### Minimum direct gaps of crystals of three elements

The table below lists minimum direct gaps for 8 crystals of three elements. These are calculated values, obtained with PBE using FLEUR MaX-R8.1. Keep in mind that the average atomic mass is simply worked out from the formula and involves no calculation of the crystal.

```
crystal            mean atomic mass (u)  minimum direct gap (eV)
HfSO (P2_13)                      75.52                    3.564
NaBiS2 (R-3m)                     74.02                    1.621
Ge2Se3S (C2)                      69.04                    1.849
LaYO3 (Pnma)                      55.16                    4.427
NaLaO2 (I4_1/amd)                 48.47                    3.112
Cd2SiO4 (I4/mmm)                  45.27                    1.705
YCrO3 (R-3c)                      37.78                    1.648
LiBeAs (P6_3/mmc)                 30.29                    1.849
```

At the top end of the minimum direct gap column sits LaYO3 with 4.427 eV. At the bottom end sits NaBiS2 with 1.621 eV. The mean atomic mass does not say much about the minimum direct gap here. The two do not follow any clear pattern.